The following table holds 15 films with (001) faces together with their ionisation energy and surface energy, all calculated by me with PBE in GPAW 26.7.0.

\begin{tabular}{lrrrr}
\hline
crystal & crystal structure & film & ionisation energy (eV) & surface energy (J/m²) \\
\hline
MgTiO3(001) & C2/m & 11.8 Å & 7.981 & 0.731 \\
KClO4(001) & Pnma & 11.2 Å & 7.341 & 0.097 \\
Al4GeO8(001) & C2/m & 15.2 Å & 6.592 & 1.415 \\
CsI3(001) & Pnma & 15.7 Å & 6.071 & 0.054 \\
ZrO2(001) & I4\_1/amd & 16.2 Å & 5.939 & 1.107 \\
CdSbS2Cl(001) & Pnma & 12.8 Å & 5.451 & 0.209 \\
TlI(001) & rock salt & 10.7 Å & 5.182 & 0.104 \\
HfO2(001) & rutile & 4.9 Å & 4.737 & 2.261 \\
WSBr(001) & F-43m & 15.1 Å & 4.577 & 0.251 \\
PtBiTe(001) & P2\_13 & 6.8 Å & 4.529 & 0.409 \\
NaBiO2(001) & C2/c & 7.2 Å & 4.371 & 0.346 \\
SnSe(001) & rock salt & 6.0 Å & 4.164 & 0.076 \\
Sc4InN5(001) & I4/m & 9.1 Å & 3.947 & 1.059 \\
Sc2AlN3(001) & Immm & 9.2 Å & 3.330 & 2.533 \\
Ca2Bi(001) & I4/mmm & 8.5 Å & 2.936 & 0.421 \\
\hline
\end{tabular}

Among these crystals, the surface energy of Sc2AlN3(001) is highest, at 2.533 J/m², while that of CsI3(001) is lowest, at 0.054 J/m². The surface energy and the ionisation energy do not appear to be related in any clear way here.